The table below lists the effective electron mass and minimum direct gap of 9 crystals that contain silicon, all calculated with PBE+D3(BJ) in GPAW. All structures used here had first been relaxed with PBE.

```
crystal,structure,electron mass (mₑ),minimum direct gap (eV)
SiO2,P3_221,0.5,6.1
MgSiO3,R32,0.4,5.1
SiGeO4,C2,0.6,4.2
SiGeN2O,Cc,0.4,3.6
ZnSiO3,R32,0.3,3.4
SiGe3N4O2,P1,0.4,3.1
SnSiO4,C2,0.7,2.9
SnSiO4,Cc,0.7,2.9
SiGePbN4,Pm,0.2,0.5
```

For these crystals, the effective electron mass and the minimum direct gap seem to vary independently of each other. The minimum direct gap spans from 0.5 eV for SiGePbN4 to 6.1 eV for SiO2. A calculation of this type does not establish that a crystal can be made, and some of the crystals considered here exist only on paper.